Calculated band gap and lattice parameter a of crystals of space group R-3m that contain copper

For 6 crystals of space group R-3m that contain copper, unnamed-code calculations at the LDA level give the band gap and lattice parameter a shown below. Unlike the other columns, mean atomic mass is taken from the formula rather than calculated.

```json
[
  {"crystal": "Cu2BrCl", "band gap (eV)": 0.20, "mean atomic mass (u)": 60.61, "a (Å)": 3.60},
  {"crystal": "GaCuO2", "band gap (eV)": 1.18, "mean atomic mass (u)": 41.32, "a (Å)": 2.94},
  {"crystal": "TiCu", "band gap (eV)": 0.00, "mean atomic mass (u)": 55.71, "a (Å)": 2.61},
  {"crystal": "NiCu3", "band gap (eV)": 0.00, "mean atomic mass (u)": 62.33, "a (Å)": 2.46},
  {"crystal": "LaCuO2", "band gap (eV)": 2.35, "mean atomic mass (u)": 58.61, "a (Å)": 3.80},
  {"crystal": "Cu4Pt", "band gap (eV)": 0.00, "mean atomic mass (u)": 89.85, "a (Å)": 2.59}
]
```

Of all entries, LaCuO2 has the largest lattice parameter a (3.80 Å) and NiCu3 the smallest (2.46 Å). As band gap rises, lattice parameter a mostly rises too. GaCuO2 and Cu2BrCl break the pattern. The band gap of GaCuO2 is larger (1.18 eV against 0.20 eV), but its lattice parameter a is smaller (2.94 Å against 3.60 Å). With LDA, calculated band gaps tend to be smaller than measured ones.